## Data on formation energy, density and mean nearest-neighbour distance for crystals that contain ruthenium

The table lists formation energy, density and mean nearest-neighbour distance for 9 crystals that contain ruthenium, calculated with PBE in GPAW. PBE usually gives volumes slightly larger than measured, and therefore densities slightly too low.

| crystal | formation energy (eV/atom) | density (g/cm³) | mean nearest-neighbour distance (Å) |
|---|---|---|---|
| CuRu3 (Pmm2) | 0.2326 | 11.31 | 2.6099 |
| Ru11Mo (Pmm2) | -0.0124 | 12.04 | 2.6558 |
| Ru4Ge3Sn (R3) | -0.1759 | 10.00 | 2.5151 |
| Al2NiPtRu (I4mm) | -0.3121 | 9.79 | 2.5000 |
| Ru2MoSi6 (Immm) | -0.3399 | 6.39 | 2.4911 |
| La2Al8Ru (P4/mmm) | -0.3963 | 4.37 | 2.8664 |
| Sc3Cu2Ru (P-3m1) | -0.4009 | 5.91 | 2.7736 |
| LaPdRuSn2 (I-4m2) | -0.5104 | 8.50 | 2.8055 |
| Al2NiRu (P4mm) | -0.6623 | 6.86 | 2.5457 |

The table shows a tendency for the density to be higher in crystals whose formation energy is higher. The tendency does not hold in every case. Compare La2Al8Ru and Al2NiRu: the former has the higher formation energy (-0.3963 eV/atom against -0.6623 eV/atom), but its density is lower (4.37 g/cm³ against 6.86 g/cm³). Ru2MoSi6 and LaPdRuSn2 also depart from the tendency. Ru2MoSi6 has the higher formation energy (-0.3399 eV/atom vs. -0.5104 eV/atom) but the lower density (6.39 g/cm³ vs. 8.50 g/cm³). Splitting the table into the 3 crystals that contain aluminium and the rest gives a mean formation energy of -0.4569 eV/atom for the first group and -0.2011 eV/atom for the second. The formation energy is highest for CuRu3 (0.2326 eV/atom) and lowest for Al2NiRu (-0.6623 eV/atom).